**Results for crystals of space group P4/mmm, density of states near the Fermi level and Fermi velocity**

For 12 crystals of space group P4/mmm I computed the density of states near the Fermi level and Fermi velocity with RPBE in PySCF, and the results are collected in the table below. Before these calculations, all structures had been relaxed with PBEsol. The mean atomic mass column comes straight from the chemical formula rather than from the calculations.

| crystal | DOS within 0.2 eV of the Fermi level (states/eV per atom) | mean atomic mass (u) | mean Fermi velocity (×10⁵ m/s) |
|---|---|---|---|
| TaWC2 | 0.395 | 97.2 | 8.45 |
| Al2PtRh | 0.389 | 88.0 | 5.85 |
| Ga2PN | 0.397 | 46.1 | 5.60 |
| TiMoN2 | 0.574 | 43.0 | 5.42 |
| ZrMoN2 | 0.636 | 53.8 | 4.98 |
| In2PN | 0.399 | 68.7 | 4.91 |
| CoPtSi2 | 0.629 | 77.5 | 4.87 |
| PtRhIr2 | 1.191 | 170.6 | 4.29 |
| VMoN2 | 0.764 | 43.7 | 3.79 |
| CoIrSi2 | 0.694 | 76.8 | 3.49 |
| TiAlCo2 | 0.431 | 48.2 | 3.34 |
| RuMoN2 | 0.880 | 56.3 | 3.23 |

On the whole, a higher Fermi velocity goes along with a lower density of states near the Fermi level in this set. One pair that goes against the trend is ZrMoN2 and TiAlCo2. The Fermi velocity is 4.98 ×10⁵ m/s for ZrMoN2 and 3.34 ×10⁵ m/s for TiAlCo2, while the density of states near the Fermi level is 0.636 states/eV per atom and 0.431 states/eV per atom, so the density of states near the Fermi level of ZrMoN2 is higher despite its higher Fermi velocity.

TiMoN2 and In2PN also go against the trend: TiMoN2 has the higher Fermi velocity (5.42 ×10⁵ m/s against 4.91 ×10⁵ m/s), yet its density of states near the Fermi level is higher, at 0.574 states/eV per atom compared with 0.399 states/eV per atom for In2PN. For the 3 crystals that contain cobalt, the mean Fermi velocity is 3.90 ×10⁵ m/s. The rest of the table averages 5.17 ×10⁵ m/s. The Fermi velocity is highest for TaWC2, at 8.45 ×10⁵ m/s, and lowest for RuMoN2, at 3.23 ×10⁵ m/s.